Density, band gap and mean nearest-neighbour distance for a set of crystals that contain rubidium

Below are the density, band gap and mean nearest-neighbour distance of 12 crystals that contain rubidium. They come from PBE+D3 calculations in SIESTA. The mean atomic mass is not a calculated result. It follows from the formula.

```
crystal      structure  density (g/cm³)  mean atomic mass (u)  band gap (eV)  mean nearest-neighbour distance (Å)
RbK5S6            Amm2              2.1                 39.44          1.403                               2.6868
RbNaH2O2            Pm              2.5                 23.75          2.559                               1.4966
Rb5PI2          P4/mmm              2.7                 89.01          0.641                               3.5305
RbNaHI            P4mm              2.9                 59.09          3.499                               2.6652
Rb2ClF          P4/mmm              3.0                 56.35          4.678                               3.1465
RbGaS2            C2/c              3.1                 54.83          2.987                               2.6042
Rb4ClF3          Pm-3m              3.3                 54.29          5.023                               3.0222
CsRb6Na5O12       Pmm2              3.5                 39.69          1.494                               2.0999
RbI          rock salt              3.5                106.18          3.863                               3.7031
CsRb3Na2O6        Pmm2              3.6                 44.27          1.185                               2.1067
Rb2CaMgF6        Fm-3m              3.6                 34.93          6.755                               2.2673
CsRbO2            Pmmn              4.3                 62.59          1.905                               2.2106
```

- Crystals with a larger mean nearest-neighbour distance tend to have a higher mean atomic mass.
- Compare RbK5S6 with CsRbO2. The mean nearest-neighbour distance of RbK5S6 is larger, at 2.6868 Å against 2.2106 Å. But its mean atomic mass is lower, at 39.44 u against 62.59 u.
- The mean nearest-neighbour distance is largest for RbI, at 3.7031 Å, and smallest for RbNaH2O2, at 1.4966 Å.